### Longitudinal speed of sound, Young's modulus and Debye temperature of crystals that contain indium

For 8 crystals that contain indium the table gives longitudinal speed of sound, Young's modulus and Debye temperature. The numbers were calculated with MACE-MPA-0, run in MACE. No calculation is needed for the mean atomic mass, since the formula fixes it.

```
crystal	structure	mean atomic mass (u)	longitudinal speed of sound (km/s)	Young's modulus (GPa)	elastic Debye temperature (K)
Al2InN3	P3m1	35.13	7.8	224	615.64
AlGaInN3	P3m1	42.26	6.9	206	543.06
Al2Ga3InP3N3	P31m	42.74	5.8	117	422.41
YScInN3	Pm	48.45	6.8	241	556.04
YInS2	R3m	66.96	3.5	42	219.64
GaInBi2O6	P-6m2	69.85	5.0	121	325.54
In3Sb2P	Cmcm	103.16	3.1	44	179.29
InNiAuSn	P3m1	122.30	3.5	81	213.42
```

On the whole, the crystals with a higher longitudinal speed of sound are also the ones with a higher Debye temperature. Take AlGaInN3 and YScInN3: the longitudinal speed of sound is higher for AlGaInN3 (6.9 km/s against 6.8 km/s), but the Debye temperature is lower (543.06 K against 556.04 K).